**Calculated band gaps for crystals that contain germanium**

For 17 crystals that contain germanium, band gaps were computed with PBE0@PBE, using GPAW 26.7.0, and are collected below. Relaxation of the structures was done separately, with PBEsol, ahead of these runs. The mean atomic mass is not a calculated result but follows directly from the formula.

| crystal | band gap (eV) | mean atomic mass (u) |
|---|---|---|
| GeC3O8 (C2) | 7.1 | 19.72 |
| Al4GeO8 (C2/m) | 6.6 | 23.73 |
| GeCO4 (Cc) | 7.1 | 24.77 |
| Si2GeN4 (Imma) | 3.9 | 26.40 |
| Na4GeO3 (Cc) | 3.5 | 26.57 |
| SiGeO4 (I-4m2) | 6.1 | 27.45 |
| Si3Ge3N8 (Pm) | 5.5 | 29.59 |
| Si2GeSnO8 (Immm) | 5.1 | 31.29 |
| GeO2 (P3_121) | 6.1 | 34.88 |
| GeO2 (Pa-3) | 3.4 | 34.88 |
| Si2GeC (I-42d) | 1.7 | 35.20 |
| HfSi2GeO8 (P3m1) | 6.7 | 36.27 |
| Ge3N4 (I-43d) | 4.1 | 39.13 |
| MgGeP2 (Pna2_1) | 2.8 | 39.72 |
| SiGe (wurtzite) | 1.6 | 50.36 |
| SiGe (Cc) | 1.6 | 50.36 |
| Si3GeSn2 (I-4m2) | 1.4 | 65.72 |

Similar mean atomic mass does not mean similar band gap here. GeO2 (P3_121) (34.88 u) and Si2GeC (35.20 u) reach 6.1 eV and 1.7 eV respectively. Set side by side, mean atomic mass and band gap mostly run against each other, a higher mean atomic mass going with a smaller band gap.

Not every pair follows the tendency. The mean atomic mass of HfSi2GeO8 is higher than that of Si2GeN4 (36.27 u versus 26.40 u), while its band gap of 6.7 eV is larger than the 3.9 eV of Si2GeN4. Also off the trend are GeO2 (P3_121) and Na4GeO3. The mean atomic mass of GeO2 (P3_121) is higher (34.88 u against 26.57 u), while its band gap is larger than that of Na4GeO3 (6.1 eV against 3.5 eV).